**Calculated volume per atom, minimum optical phonon frequency and shear modulus for crystals of space group Pnma**

The table holds the volume per atom, minimum optical phonon frequency and shear modulus of 20 crystals of space group Pnma. All values are my own calculations with PBEsol, run in VASP.

```json
[
  {"crystal": "LiZnF3", "volume per atom (Å³)": 10.3, "min. optical phonon at Γ (cm⁻¹)": -55.7, "shear modulus (GPa)": 33.81},
  {"crystal": "YGaO3", "volume per atom (Å³)": 10.9, "min. optical phonon at Γ (cm⁻¹)": 101.1, "shear modulus (GPa)": 86.64},
  {"crystal": "TlAgS", "volume per atom (Å³)": 23.0, "min. optical phonon at Γ (cm⁻¹)": 23.8, "shear modulus (GPa)": 12.11},
  {"crystal": "SnS", "volume per atom (Å³)": 23.4, "min. optical phonon at Γ (cm⁻¹)": 39.1, "shear modulus (GPa)": 24.61},
  {"crystal": "LaSi", "volume per atom (Å³)": 24.8, "min. optical phonon at Γ (cm⁻¹)": 79.3, "shear modulus (GPa)": 42.30},
  {"crystal": "NiSi", "volume per atom (Å³)": 11.8, "min. optical phonon at Γ (cm⁻¹)": 155.7, "shear modulus (GPa)": 84.41},
  {"crystal": "CuAsS", "volume per atom (Å³)": 18.9, "min. optical phonon at Γ (cm⁻¹)": 41.6, "shear modulus (GPa)": 31.33},
  {"crystal": "Mg2Ge", "volume per atom (Å³)": 19.9, "min. optical phonon at Γ (cm⁻¹)": 60.7, "shear modulus (GPa)": 24.99},
  {"crystal": "NbPdSi", "volume per atom (Å³)": 14.8, "min. optical phonon at Γ (cm⁻¹)": 108.0, "shear modulus (GPa)": 91.71},
  {"crystal": "LaGe", "volume per atom (Å³)": 25.9, "min. optical phonon at Γ (cm⁻¹)": 71.7, "shear modulus (GPa)": 41.01},
  {"crystal": "CaH2", "volume per atom (Å³)": 11.4, "min. optical phonon at Γ (cm⁻¹)": 126.8, "shear modulus (GPa)": 35.02},
  {"crystal": "PbCl2", "volume per atom (Å³)": 25.5, "min. optical phonon at Γ (cm⁻¹)": 26.4, "shear modulus (GPa)": 10.47},
  {"crystal": "TiPdSi", "volume per atom (Å³)": 14.5, "min. optical phonon at Γ (cm⁻¹)": 107.1, "shear modulus (GPa)": 95.23},
  {"crystal": "LiMgP", "volume per atom (Å³)": 17.9, "min. optical phonon at Γ (cm⁻¹)": 134.9, "shear modulus (GPa)": 41.58},
  {"crystal": "AlPt", "volume per atom (Å³)": 15.1, "min. optical phonon at Γ (cm⁻¹)": 70.8, "shear modulus (GPa)": 60.83},
  {"crystal": "CoB", "volume per atom (Å³)": 7.5, "min. optical phonon at Γ (cm⁻¹)": 208.2, "shear modulus (GPa)": 163.72},
  {"crystal": "CaF2", "volume per atom (Å³)": 12.2, "min. optical phonon at Γ (cm⁻¹)": 85.9, "shear modulus (GPa)": 32.60},
  {"crystal": "ZrSi", "volume per atom (Å³)": 17.3, "min. optical phonon at Γ (cm⁻¹)": 150.4, "shear modulus (GPa)": 100.03},
  {"crystal": "ZrPdSi", "volume per atom (Å³)": 16.1, "min. optical phonon at Γ (cm⁻¹)": 110.0, "shear modulus (GPa)": 99.69},
  {"crystal": "AuAsS", "volume per atom (Å³)": 22.3, "min. optical phonon at Γ (cm⁻¹)": 17.6, "shear modulus (GPa)": 10.88}
]
```

There is a tendency for the minimum optical phonon frequency to be higher in crystals whose shear modulus is higher, but it does not hold for every pair. Compare LiZnF3 with SnS: the first has the higher shear modulus (33.81 GPa against 24.61 GPa) and still the lower minimum optical phonon frequency (-55.7 cm⁻¹ against 39.1 cm⁻¹). I see the same kind of exception for YGaO3 and CaH2. With 86.64 GPa, YGaO3 has a higher shear modulus than CaH2 with 35.02 GPa, but its minimum optical phonon frequency of 101.1 cm⁻¹ is lower than the 126.8 cm⁻¹ of CaH2. Mean shear modulus: 95.54 GPa over the 3 crystals that contain palladium, 49.20 GPa over the rest. Of all entries, CoB comes out with the highest shear modulus (163.72 GPa), while PbCl2 has the lowest (10.47 GPa). I list imaginary phonon frequencies as negative numbers in the table. Where one appears, the structure is not stable in the form given here.